### Crystals that contain palladium compared by formation energy, volume per atom and density

The table lists the formation energy, volume per atom and density of 12 crystals that contain palladium, calculated with r2SCAN+D3(BJ) in the unnamed plane-wave code. Mean atomic masses are taken from the formula and were not calculated.

| crystal | formation energy (eV/atom) | mean atomic mass (u) | volume per atom (Å³) | density (g/cm³) |
|---|---|---|---|---|
| InCuPd2 (P-6m2) | −0.160 | 98 | 15.624 | 10.395 |
| PdH12C12N2Cl4 (P-1) | −0.244 | 14 | 11.387 | 2.034 |
| PdTeSe (P-3m1) | −0.310 | 104 | 22.096 | 7.840 |
| Pd2Ru3Si3Ge2 (Cmmm) | −0.319 | 75 | 13.300 | 9.308 |
| Pd4Se7S (P3m1) | −0.319 | 84 | 19.426 | 7.199 |
| Pd4SeS7 (P3m1) | −0.322 | 61 | 17.683 | 5.705 |
| V2Pd3S8 (P-3m1) | −0.724 | 52 | 22.112 | 3.914 |
| Ta2PdSe5 (Cmcm) | −0.787 | 108 | 22.894 | 7.826 |
| Nb2PdSe2S4 (C2/m) | −0.972 | 64 | 20.122 | 5.304 |
| BaSrZrPdO6 (F-43m) | −2.667 | 52 | 13.263 | 6.493 |
| Sr2ZrPdO6 (Fm-3m) | −2.667 | 47 | 12.894 | 6.038 |
| Ba2ZrPdO6 (Fm-3m) | −2.676 | 57 | 13.613 | 6.932 |

- As a rule, a higher mean atomic mass goes with a larger volume per atom in this table.
- InCuPd2 runs against this: its mean atomic mass is higher than that of V2Pd3S8 (98 u against 52 u), but its volume per atom is smaller (15.624 Å³ against 22.112 Å³).
- Mean volume per atom: 20.444 Å³ for the 5 crystals that contain selenium, 14.599 Å³ for the rest.
- The largest volume per atom belongs to Ta2PdSe5, the smallest to PdH12C12N2Cl4.